Using Quantum ESPRESSO and PBEsol, I worked out the band gaps of 10 crystals that contain indium. The results are gathered in the table. No calculation lies behind the mean atomic mass. The formula fixes it.

| crystal | band gap (eV) | mean atomic mass (u) |
|---|---|---|
| In2Pt3 (P6_3/mmc) | 0.000 | 163 |
| In5BiSb3P (R3m) | 0.000 | 118 |
| AgInTe2 (R3m) | 0.000 | 119 |
| In2Bi (P-6m2) | 0.000 | 146 |
| In5SbP4 (I-4m2) | 0.000 | 82 |
| AlIn5As3P3 (P3m1) | 0.277 | 77 |
| Al3GaInSb5 (Imm2) | 0.554 | 87 |
| Y3InN4 (Pmmm) | 0.729 | 55 |
| Ga3InN4 (Amm2) | 0.815 | 48 |
| Sc2AlGaInN5 (C2/m) | 0.923 | 37 |

I see a general tendency for the mean atomic mass to be lower when the band gap is larger. It is a tendency, not a law. Al3GaInSb5 and In5SbP4 break the pattern. With 0.554 eV, Al3GaInSb5 has the larger band gap (against 0.000 eV for In5SbP4), while its mean atomic mass of 87 u is higher than the 82 u of In5SbP4. On average, the band gap is 0.822 eV for the 3 crystals that contain nitrogen and 0.119 eV for the rest. Band gaps calculated with PBEsol are usually smaller than measured ones.